For 9 crystals that contain potassium, we calculated the band gap and effective electron mass with PBEsol, using PySCF. The results are collected in the following table. Before these calculations, all structures were relaxed with r2SCAN. No calculation is involved in the mean atomic mass. It is fixed by the formula.

| crystal | band gap (eV) | mean atomic mass (u) | electron mass (mₑ) |
|---|---|---|---|
| KF (rock salt) | 6.2 | 29.05 | 0.540 |
| KZnF3 (cubic perovskite) | 3.6 | 32.29 | 0.433 |
| KNbO3 (R3m) | 2.2 | 36.00 | 0.741 |
| KCdF3 (cubic perovskite) | 2.9 | 41.70 | 0.441 |
| K2SnCl6 (Fm-3m) | 2.3 | 45.51 | 0.439 |
| KNbS3 (R3m) | 0.4 | 45.64 | 0.413 |
| K2CuSb (Cmcm) | 1.0 | 65.88 | 0.408 |
| KIrS2 (P-3m1) | 1.1 | 73.86 | 0.422 |
| K2AgI3 (P-3m1) | 2.3 | 94.46 | 0.284 |

In most cases, the crystal with the larger effective electron mass has the lower mean atomic mass. KCdF3 and KZnF3 go against this tendency. With an effective electron mass of 0.441 mₑ, KCdF3 is above KZnF3 (0.433 mₑ), while the mean atomic mass of KCdF3, 41.70 u, is higher than that of KZnF3, 32.29 u. Of all crystals here, K2AgI3 comes out with the smallest effective electron mass, 0.284 mₑ. At the other end is KNbO3, with 0.741 mₑ. As a rule, band gaps from PBEsol are smaller than those found by measurement.